# Calculated mean nearest-neighbour distance and density, crystals of two elements

For 6 crystals of two elements, the mean nearest-neighbour distance and density were calculated with PET-OMat-S+D3(BJ) using UPET. The results are tabulated below. The mean atomic mass was added from the formula and did not come from the calculations.

| crystal | mean atomic mass (u) | mean nearest-neighbour distance (Å) | density (g/cm³) |
|---|---|---|---|
| SnC (zinc blende) | 65.36 | 2.18 | 6.8 |
| BaO (rock salt) | 76.66 | 2.78 | 5.9 |
| CaSe (CsCl type) | 59.52 | 3.11 | 4.3 |
| CuCl2 (C2/m) | 44.82 | 2.28 | 3.5 |
| SnH4 (Pban) | 24.55 | 1.72 | 2.7 |
| SiO2 (I-4) | 20.03 | 1.62 | 2.1 |

A larger mean nearest-neighbour distance tended to go with a higher mean atomic mass in this table. Against this tendency, the mean atomic mass of CaSe (59.52 u) was lower than that of SnC (65.36 u), even though CaSe had the larger mean nearest-neighbour distance (3.11 Å against 2.18 Å). Of the crystals in the table, CaSe had the largest mean nearest-neighbour distance (3.11 Å) and SiO2 the smallest mean nearest-neighbour distance (1.62 Å).